For 10 crystals of space group R3 that contain oxygen, maximum instantaneous d-shell moment, maximum lasting d-shell moment and band gap were calculated with PBEsol+DMFT using w2dynamics and are tabulated below. Before these calculations, each structure was relaxed with r2SCAN. DMFT describes the paramagnet at 600 K. The mean atomic mass is not calculated but follows from the formula.

| crystal | max. instantaneous moment of a d shell (μB) | max. lasting moment of a d shell (μB) | mean atomic mass (u) | band gap (eV) |
|---|---|---|---|---|
| VIn3O6 | 2.14 | 2.0 | 49.1 | 0.9 |
| Mn2FeNiO6 | 3.79 | 3.8 | 32.0 | 1.8 |
| Ti2FeNiO6 | 3.83 | 3.8 | 30.6 | 2.2 |
| Hf2FeNiO6 | 3.87 | 3.8 | 56.8 | 3.2 |
| TaNbH2O6 | 1.34 | 0.0 | 37.2 | 3.6 |
| TiZn2SnO6 | 1.16 | 0.0 | 39.3 | 3.8 |
| ZnCuGe2O6 | 0.97 | 0.9 | 37.0 | 4.3 |
| Hf2ZnCuO6 | 0.97 | 0.9 | 58.2 | 4.5 |
| Mg2TiSnO6 | 1.15 | 0.0 | 31.1 | 4.7 |
| Li2TaNbO6 | 1.36 | 0.0 | 38.4 | 4.8 |

- The band gap ranges from 0.9 eV for VIn3O6 to 4.8 eV for Li2TaNbO6.
- Crystals with a larger band gap mostly have a smaller maximum lasting d-shell moment.
- Hf2ZnCuO6 is an exception: its band gap is larger than that of TaNbH2O6 (4.5 eV against 3.6 eV), yet its maximum lasting d-shell moment is larger (0.9 μB against 0.0 μB).
- Averaged over the 3 crystals that contain nickel, the band gap is 2.4 eV. Over the others it is 3.8 eV.